## Calculated maximum shift of a host atom and outward shift of the neighbours for point defects in crystals that contain titanium

This table covers 9 point defects in crystals that contain titanium. The columns give maximum shift of a host atom and outward shift of the neighbours, calculated with GFN1-xTB using tblite.

| crystal | crystal structure | defect | max. shift of a host atom (Å) | mean outward shift of neighbours (Å) |
|---|---|---|---|---|
| HfTi3N4 | P4/mmm | Hf vacancy, cell of 31 atoms | 0.102 | 0.059 |
| TiO | P-62m | O vacancy, cell of 35 atoms | 0.189 | -0.073 |
| TiN | rock salt | N vacancy, cell of 31 atoms | 0.078 | -0.078 |
| TiVC2 | R-3m | V vacancy, cell of 27 atoms | 0.067 | 0.056 |
| TiGa2O5 | C2/c | O vacancy (site 3 of 3), cell of 31 atoms | 0.349 | 0.001 |
| Ti2CN | R-3m | C-on-N antisite, +1.5% biaxial strain in the (0001) plane, cell of 28 atoms | 0.030 | -0.004 |
| Ti6CN5 | P2/m | C-on-N antisite (site 3 of 3), cell of 24 atoms | 0.027 | 0.001 |
| Ti3CN2 | P-3m1 | C-on-N antisite, cell of 24 atoms | 0.032 | 0.000 |
| TiC | R-3m | Ti vacancy, +3% biaxial strain in the (111) plane, cell of 31 atoms | 0.085 | 0.084 |

Between the outward shift of the neighbours and the maximum shift of a host atom, this table shows no clear connection. For the 5 crystals that contain carbon, the mean maximum shift of a host atom is 0.048 Å. For the rest it is 0.179 Å.